This report covers 10 crystals of space group Pmmm. Their density of states near the Fermi level, density and mean nearest-neighbour distance were obtained from PBE calculations carried out in VASP 6.6.1 and are given in the following table. It should be stated that the mean atomic mass follows from the formula alone and is not a calculated quantity.

\begin{tabular}{lrrrr}
\hline
crystal & DOS within 0.2 eV of the Fermi level (states/eV per atom) & density (g/cm³) & mean nearest-neighbour distance (Å) & mean atomic mass (u) \\
\hline
CdGeB4 & 0.25 & 5.8 & 2.0707 & 38.05 \\
Li2Al3Ga & 0.37 & 2.6 & 2.5819 & 27.42 \\
Mn2Al4NiAg & 0.39 & 5.8 & 2.5975 & 48.05 \\
Ti2TaNbSi4 & 0.54 & 6.5 & 2.5810 & 60.24 \\
Ta2ZnSn & 0.54 & 12.5 & 2.8318 & 136.50 \\
Hf2TiNbSi4 & 0.57 & 7.7 & 2.6640 & 76.26 \\
Ti3Al5 & 0.60 & 3.6 & 2.7634 & 34.81 \\
MgTa2Au & 0.93 & 13.4 & 2.8097 & 145.79 \\
CuPt3 & 1.39 & 18.1 & 2.7102 & 162.20 \\
Ce4ZnCu2Au & 2.30 & 9.1 & 2.9748 & 118.74 \\
\hline
\end{tabular}

- At the upper end of the range, Ce4ZnCu2Au reaches a mean nearest-neighbour distance of 2.9748 Å. At the lower end stands CdGeB4, with 2.0707 Å.
- In general, the higher the density of states near the Fermi level, the larger the mean nearest-neighbour distance, with some exceptions.
- This does not hold for CuPt3 and Ta2ZnSn. The density of states near the Fermi level is 1.39 states/eV per atom for CuPt3 and 0.54 states/eV per atom for Ta2ZnSn, while the mean nearest-neighbour distance is 2.7102 Å and 2.8318 Å, so the mean nearest-neighbour distance of CuPt3 is smaller.